## Crystals of three elements: longitudinal speed of sound and formation energy

Below are 8 crystals of three elements. For each one the longitudinal speed of sound and formation energy were calculated with MACE-MPA-0, using MACE 0.3.16.

```
crystal,structure,longitudinal speed of sound (km/s),formation energy (eV/atom)
TaNb3C4,P-6m2,7.135,-0.435
Si4GeSn,Cm,5.310,0.153
Zr2Hf2N3,R3m,5.751,-1.517
CrMoC2,P-3m1,9.370,0.036
AlGa4Sb5,I-4,4.066,-0.166
AlGa7Pt4,P-43m,3.422,-0.639
IrRuSi2,P2_1,6.247,-0.635
Sc2Ti2O7,Fd-3m,8.825,-3.342
```

The formation energy ranges from −3.342 eV/atom for Sc2Ti2O7 to 0.153 eV/atom for Si4GeSn. There is no clear connection between the longitudinal speed of sound and the formation energy in these data.